A look at density and volume per atom in crystals with the rock-salt structure

Using VASP and RPBE, we calculated the density and volume per atom for 13 crystals with the rock-salt structure, and the table shows the results. Unlike the other properties, the mean atomic mass needs no calculation beyond simple arithmetic, since it comes straight from the formula.

```
crystal	density (g/cm³)	mean atomic mass (u)	volume per atom (Å³)
LiCl	1.9	21	18.1
BaS	4.0	85	35.0
TiC	4.8	30	10.4
ZrB	5.6	51	15.0
YN	5.7	51	15.1
InTe	6.2	121	32.4
PbS	7.1	120	28.1
CdO	7.5	64	14.1
PbSe	7.6	143	31.2
BiTe	7.9	168	35.5
InHg	8.4	158	31.3
InPd	8.5	111	21.5
TaC	14.1	96	11.4
```

No crystal in the table exceeds the volume per atom of BiTe, at 35.5 Å³, and none falls below that of TiC, at 10.4 Å³. Here volume per atom and mean atomic mass go hand in hand. Where the volume per atom is larger, the mean atomic mass is usually higher too.

LiCl and TaC go against this trend. LiCl has the larger volume per atom (18.1 Å³ against 11.4 Å³), yet its mean atomic mass is lower, at 21 u against 96 u. Although the volume per atom of BaS (35.0 Å³) is close to that of BiTe (35.5 Å³), the two differ clearly in mean atomic mass: 85 u for BaS, 168 u for BiTe.